Calculations with PW91 in SIESTA 5.4.2 gave the formation energy, density and volume per atom of the 14 crystals of three elements in this table. Only the mean atomic mass is taken from the formula. The calculations do not supply it. Densities from PW91 are usually slightly too low, since its volumes are usually slightly larger than measured.

\begin{tabular}{lrrrrr}
\hline
crystal & structure & mean atomic mass (u) & formation energy (eV/atom) & density (g/cm³) & volume per atom (Å³) \\
\hline
TaVN2 & P-6 & 65 & -1.3330 & 10.3 & 10.5 \\
TiNb2N3 & P2/m & 46 & -1.4828 & 7.3 & 10.5 \\
Si2SnC5 & P3m1 & 29 & 0.8247 & 4.3 & 11.3 \\
Nb3WO8 & Pmmm & 49 & -2.5527 & 6.9 & 11.8 \\
NbW2O8 & Cmmm & 54 & -2.2951 & 7.5 & 11.9 \\
In2Si2O7 & C2/m & 36 & -2.3360 & 4.8 & 12.4 \\
Co2NiSi6 & Immm & 38 & -0.3991 & 4.9 & 13.1 \\
Zr3Ti3N4 & Cm & 47 & -1.5496 & 6.0 & 13.2 \\
CaAu2O4 & I4\_1/a & 71 & -1.1863 & 8.9 & 13.3 \\
AlRu2Mo & Heusler & 81 & -0.3127 & 9.4 & 14.4 \\
Zr2SiGe3 & Cm & 71 & -0.5905 & 6.5 & 18.3 \\
Y2Al3Cd3 & P-6m2 & 74 & 0.0255 & 5.0 & 24.8 \\
AlIn4As5 & I-4 & 86 & -0.3223 & 5.0 & 28.6 \\
SiSn2Pb5 & R3m & 163 & 0.2638 & 6.9 & 39.4 \\
\hline
\end{tabular}

The 3 crystals that contain aluminium have a mean volume per atom of 22.6 Å³, the others one of 15.1 Å³. As a tendency, the mean atomic mass is higher where the volume per atom is larger. Compare Co2NiSi6 and TaVN2: Co2NiSi6 has the larger volume per atom (13.1 Å³, 10.5 Å³), but the lower mean atomic mass (38 u, 65 u).